For 10 point defects in crystals that contain ruthenium we calculated the distance to the site's neighbours and change in volume per atom with SevenNet-l3i5 in SevenNet 0.13.0, and the results are in the table below.

\begin{tabular}{lrrrr}
\hline
crystal & crystal structure & defect & mean distance to neighbours (Å) & change in volume (\%) \\
\hline
RhRu7 & P-6m2 & 3.57\% Mn & 2.680 & -0.38 \\
Ru & hcp & 6.25\% Au & 2.767 & 1.68 \\
NiRuSiGe & P2\_1 & 25\% Au & 2.814 & 3.90 \\
Al7Co2Cu2Ru4 & Cm & 25\% Mo & 2.825 & 2.09 \\
RhRu3 & P-6m2 & 3.7\% Au, −0.5\% biaxial strain in the (0001) plane & 2.742 & 0.66 \\
Ta2NbRu3 & P4/mmm & Sn-doped, cell of 24 atoms & 2.993 & 0.60 \\
GdRu2Si2 & I4/mmm & 10\% Au & 2.542 & 1.04 \\
RuMoN2 & P6\_3/mmc & 12.5\% Sn & 2.221 & 1.17 \\
Ti3CoRuMo & P4mm & 8.33\% Ta, +0.5\% biaxial strain in the (001) plane & 2.735 & 0.51 \\
Al5Rh2Ru3 & C2/m & 10\% Sn & 2.663 & 3.01 \\
\hline
\end{tabular}

In terms of change in volume per atom, RhRu7 with 3.57% Mn sits at the low end with −0.38 % and NiRuSiGe with 25% Au at the high end with 3.90 %. The distance to the site's neighbours and the change in volume per atom show no obvious trend against each other in this set. With a distance to the site's neighbours of 2.680 Å for RhRu7 with 3.57% Mn and 2.663 Å for Al5Rh2Ru3 with 10% Sn, the two are almost equal there, yet the change in volume per atom is −0.38 % against 3.01 %.